The table lists outward shift of the neighbours and defect formation energy for 9 point defects in crystals that contain barium, calculated with PBE in VASP.

| crystal | crystal structure | defect | mean outward shift of neighbours (Å) | defect formation energy (eV) |
|---|---|---|---|---|
| BaSrTi2O6 | P4mm | Ti vacancy (5-fold site), cell of 29 atoms | 0.16 | 14.176 |
| Ba2ZrSnO6 | I4/m | Ba vacancy, cell of 29 atoms | 0.07 | 8.604 |
| Ba3Hf2SnO9 | P-3m1 | Ba vacancy (site 2 of 2), cell of 29 atoms | 0.04 | 8.597 |
| Ba2SrTi3O9 | Pmm2 | O vacancy (site 5 of 6), cell of 29 atoms | 0.11 | 5.450 |
| BaPt2S3 | P4_12_12 | Ba vacancy, cell of 23 atoms | 0.01 | 5.158 |
| Ba2CuTeO2 | P4/mmm | O vacancy, cell of 23 atoms | 0.03 | 2.528 |
| BaTiO3 | P4mm | Ti-on-Ba antisite, cell of 30 atoms | −0.04 | 2.304 |
| BaSrH4 | P4/mmm | H vacancy, cell of 23 atoms | −0.06 | 0.742 |
| Ba2LaTaCu2O8 | P4/mmm | La-on-Ba antisite, cell of 28 atoms | −0.07 | −1.634 |

- A larger outward shift of the neighbours tends to go with a higher defect formation energy, with some exceptions.
- The trend does not hold for the O vacancy in Ba2SrTi3O9 and the Ba vacancy in Ba2ZrSnO6. The O vacancy in Ba2SrTi3O9 has the larger outward shift of the neighbours, 0.11 Å against 0.07 Å, but its defect formation energy is lower, 5.450 eV against 8.604 eV.
- The mean outward shift of the neighbours is 0.08 Å among the 3 crystals that contain titanium and 0.00 Å among the others.

The defects are neutral, and their energies refer to atoms exchanged with the pure elements.